## Calculated values: band gap and effective electron mass of crystals of four elements

This table gives calculated band gap and effective electron mass for 13 crystals of four elements. The calculations used vdW-DF and were run in SIESTA 5.4.2. For the relaxation of the structures, which was done first, PBE was used. Values of the mean atomic mass come from the chemical formula alone and are not outputs of the calculations.

| crystal | structure | band gap (eV) | electron mass (mₑ) | mean atomic mass (u) |
|---|---|---|---|---|
| RbK2Mn2F7 | I4/mmm | 1.88 | 2.87 | 34 |
| LiTa2HO6 | R3 | 3.50 | 1.51 | 47 |
| Sr2LaRuO6 | R-3 | 0.37 | 0.82 | 51 |
| Sr2ZrHfO6 | Amm2 | 3.60 | 0.61 | 54 |
| LuScGe2O7 | C2 | 4.05 | 0.49 | 43 |
| YScBi2O6 | P3m1 | 2.05 | 0.48 | 65 |
| LiTa2AgO6 | Cmmm | 1.70 | 0.43 | 57 |
| NaAgGeO3 | Pmm2 | 0.59 | 0.33 | 42 |
| Sr2ZrSnO6 | Amm2 | 2.27 | 0.31 | 48 |
| Sr2ZrPbO6 | Amm2 | 0.60 | 0.26 | 57 |
| Ge2SnTe2Se | P3m1 | 0.68 | 0.26 | 100 |
| SnPb4SeS4 | I4mm | 0.55 | 0.24 | 115 |
| CuAgHgI4 | P222 | 0.79 | 0.22 | 126 |

Crystals with a larger effective electron mass generally have a lower mean atomic mass. Against this tendency, the mean atomic mass of Sr2LaRuO6 is higher than that of NaAgGeO3, 51 u as opposed to 42 u, even though Sr2LaRuO6 has the larger effective electron mass of the two (0.82 mₑ as opposed to 0.33 mₑ). Similarly, YScBi2O6 has a larger effective electron mass than Sr2ZrSnO6 (0.48 mₑ and 0.31 mₑ, respectively), whereas its mean atomic mass is higher, at 65 u against 48 u for Sr2ZrSnO6.